Results for point defects in crystals that contain platinum: density of states near the Fermi level and substitution energy

Below are 10 point defects in crystals that contain platinum with their density of states near the Fermi level and substitution energy. All values come from PBEsol calculations run in GPAW 26.7.0.

\begin{tabular}{lrrrr}
\hline
crystal & crystal structure & defect & DOS within 0.4 eV of the Fermi level (states/eV per atom) & substitution energy (eV) \\
\hline
PdPt3Si2Ge2 & Pm & Al-doped, cell of 32 atoms & 0.3 & -0.66 \\
AlPt3 & P4/mbm & Pd-doped, cell of 32 atoms & 0.5 & 0.06 \\
PtIr7 & Cmmm & Pd-doped, cell of 32 atoms & 1.0 & 0.14 \\
PtRu & R-3m & Ag-doped, +1\% biaxial strain in the (0001) plane, cell of 32 atoms & 1.3 & 0.31 \\
PtTe2 & CdI2 type & Br-doped, cell of 27 atoms & 0.4 & 0.32 \\
PtGe2 & Pnnm & Bi-doped, cell of 24 atoms & 0.3 & 0.51 \\
Al2Pt & antifluorite & Sn-doped, cell of 24 atoms & 0.4 & 0.65 \\
TiPtTe2Se2 & – & Bi-doped, sheet, cell of 24 atoms & 0.4 & 0.86 \\
Al4CuPt & I422 & Ru-doped, cell of 24 atoms & 0.4 & 0.89 \\
PdPtSi & C2/m & Zn-doped, cell of 24 atoms & 0.4 & 1.49 \\
\hline
\end{tabular}

Across the table the substitution energy ranges from -0.66 eV for Al-doped PdPt3Si2Ge2 to 1.49 eV for Zn-doped PdPtSi. In this set, the substitution energy does not follow the density of states near the Fermi level in any clear way.

Energies of the neutral defects here are computed for atoms taken from or given to the pure elements.